### Table of band gap, mean nearest-neighbour distance and density for crystals that contain scandium

The table below lists the band gap, mean nearest-neighbour distance and density of 8 crystals that contain scandium, calculated with LDA in SIESTA. The mean atomic mass follows from the formula alone and is not computed.

```
crystal            band gap (eV)  mean nearest-neighbour distance (Å)  density (g/cm³)  mean atomic mass (u)
ScCrGa2 (P4/mmm)            0.00                                2.643            6.520                    59
ScTaIn2As2 (F222)           0.00                                2.776            9.023                   101
Sc3AlC (Pm-3m)              0.00                                2.399            3.317                    35
ScSbTeSe2 (P2/m)            0.19                                2.735            5.656                    90
Y2ScGaN4 (R3m)              0.44                                2.271            6.006                    44
ScAlN2 (C2/m)               0.58                                2.082            4.312                    25
Sc2CuAgO4 (P-6m2)           2.12                                1.965            5.317                    41
ScInO3 (P6_3/mmc)           2.41                                2.061            5.552                    42
```

In general, the larger the band gap, the smaller the mean nearest-neighbour distance, although the trend is not strict. The trend does not hold for every pair. ScSbTeSe2 has the larger band gap (0.19 eV against 0.00 eV), yet its mean nearest-neighbour distance is larger than that of Sc3AlC (2.735 Å against 2.399 Å).